We begin with a table of 12 crystals that contain beryllium and their elastic constant C33, elastic constant C13 and volume per atom. The values come from calculations with PET-OMAD-S, carried out in UPET.

```
crystal       structure  C33 (GPa)  C13 (GPa)  volume per atom (Å³)
Be2PtRu          P4/mmm      356.8     143.58                  10.8
MgBe3             P-6m2      175.7      33.70                  11.5
BeSO4               I-4       88.7      24.39                  11.9
YNbBe2Ge2         P-3m1      222.1      59.81                  15.2
Be5CdSe6           P3m1      167.2      34.46                  18.5
Zn3Be3Se5S         P3m1      153.4      37.29                  19.1
Be4Te3Se          P-4m2      101.7      42.63                  20.8
Zn3Be2Te3Se2        R3m      117.1      33.20                  23.4
Be5CdTe6           P31m      115.4      26.34                  23.8
BeSnSb2           I-42d       69.7      38.85                  27.5
MgZnBeTe3          P3m1       90.4      27.17                  27.6
BeCd2Te2Se         P3m1      100.0      34.50                  28.2
```

The elastic constant C33 ranges from 69.7 GPa for BeSnSb2 to 356.8 GPa for Be2PtRu. There is a tendency in the table for the elastic constant C33 to be lower where the volume per atom is larger. The tendency is not without exceptions. Compare Zn3Be2Te3Se2 with BeSO4: the volume per atom of Zn3Be2Te3Se2, 23.4 Å³, is larger than the 11.9 Å³ of BeSO4, and yet the elastic constant C33 of Zn3Be2Te3Se2, 117.1 GPa, is higher than that of BeSO4, 88.7 GPa.